**Progress table: densities of states near the Fermi level of crystals of space group R-3m**

I have now computed densities of states near the Fermi level for 17 crystals of space group R-3m with r2SCAN, running VASP, and the results are collected in the following table. The starting point was a set of structures relaxed earlier with PBEsol. The mean atomic mass column is taken from the formulas and not from any of the runs.

| crystal | DOS within 0.2 eV of the Fermi level (states/eV per atom) | mean atomic mass (u) |
|---|---|---|
| NbMoN2 | 0.632 | 54.2 |
| CoRuMo4 | 1.304 | 90.6 |
| TaVC2 | 0.464 | 64.0 |
| Al4Ni3Cu | 0.326 | 43.4 |
| Bi2P2S3 | 0.261 | 82.3 |
| ZrTiC2 | 0.132 | 40.8 |
| Al2Fe5 | 0.625 | 47.6 |
| Al3Co2Ni2 | 0.771 | 45.2 |
| Hf2FePt3 | 0.511 | 166.3 |
| Au4C3 | 0.410 | 117.7 |
| Zr2VMn4W | 0.525 | 79.6 |
| NiIrSi4 | 0.184 | 60.5 |
| Sr2InTlHg4 | 0.460 | 162.1 |
| SnP3 | 0.216 | 52.9 |
| Ni4CuAuSn2 | 0.473 | 91.6 |
| Zr3HfN4 | 0.288 | 63.5 |
| AlNi2Cu2 | 0.608 | 54.3 |

Knowing the mean atomic mass of a crystal here tells me little about its density of states near the Fermi level. Although CoRuMo4 (90.6 u) and Ni4CuAuSn2 (91.6 u) are nearly equal in mean atomic mass, they differ clearly in density of states near the Fermi level, with 1.304 states/eV per atom and 0.473 states/eV per atom respectively.